# Computed density of states near the Fermi level, change in volume per atom and distance to the site's neighbours of point defects in crystals that contain nitrogen

Calculations with r2SCAN in VASP supplied the density of states near the Fermi level, change in volume per atom and distance to the site's neighbours of the 16 point defects in crystals that contain nitrogen shown in the table.

| crystal | crystal structure | defect | DOS within 0.4 eV of the Fermi level (states/eV per atom) | change in volume (%) | mean distance to neighbours (Å) |
|---|---|---|---|---|---|
| Ti4CN3 | Cmmm | 16.7% F | 0.333 | 2.694 | 2.30 |
| Hf4Ti3N7 | R-3m | 14.3% O | 0.381 | 0.250 | 2.27 |
| YIn3N4 | Pm-3m | 12.5% C | 0.317 | 1.224 | 2.37 |
| MoN | P6_3/mmc | 6.25% Lu | 0.385 | 1.592 | 2.29 |
| Nb2CN | R-3m | 7.14% Ti | 0.308 | -0.779 | 2.19 |
| TaW2MoN4 | Amm2 | 8.33% C | 0.402 | 0.118 | 2.20 |
| Zr2TaC2N | I4/mmm | Sn-doped, cell of 30 atoms | 0.267 | 0.329 | 2.32 |
| TaWN2 | P-6m2 | 5.56% O | 0.371 | 0.842 | 2.30 |
| Ti2CN | R-3m | 6.25% W | 0.318 | 0.320 | 2.15 |
| ZrN | rock salt | 12.5% Ru | 0.340 | 0.881 | 2.40 |
| Zr3Hf2TaN6 | P3m1 | 16.7% Nb | 0.306 | -0.433 | 2.25 |
| TaNbCN | P-6 | 16.7% P | 0.302 | 3.584 | 2.37 |
| Al2InPN2 | P3m1 | 25% C | 0.186 | 1.200 | 2.09 |
| HfTi3C2N2 | Pmmm | 12.5% O | 0.273 | 0.276 | 2.29 |
| Ta3WN4 | P-6m2 | Mo-doped, cell of 32 atoms | 0.302 | -0.399 | 2.22 |
| TiMoN | I-4m2 | 25% C, +0.8% biaxial strain in the (001) plane | 0.568 | 1.772 | 2.11 |

The density of states near the Fermi level ranges from 0.186 states/eV per atom for Al2InPN2 with 25% C to 0.568 states/eV per atom for TiMoN with 25% C. The table shows no clear relation between the density of states near the Fermi level and the change in volume per atom. The mean density of states near the Fermi level is 0.452 states/eV per atom for the 3 crystals that contain molybdenum and 0.308 states/eV per atom for all other crystals in the table. Although their density of states near the Fermi level is almost equal (0.308 states/eV per atom for Nb2CN with 7.14% Ti, 0.302 states/eV per atom for TaNbCN with 16.7% P), the two crystals differ markedly in change in volume per atom, with -0.779 % and 3.584 %.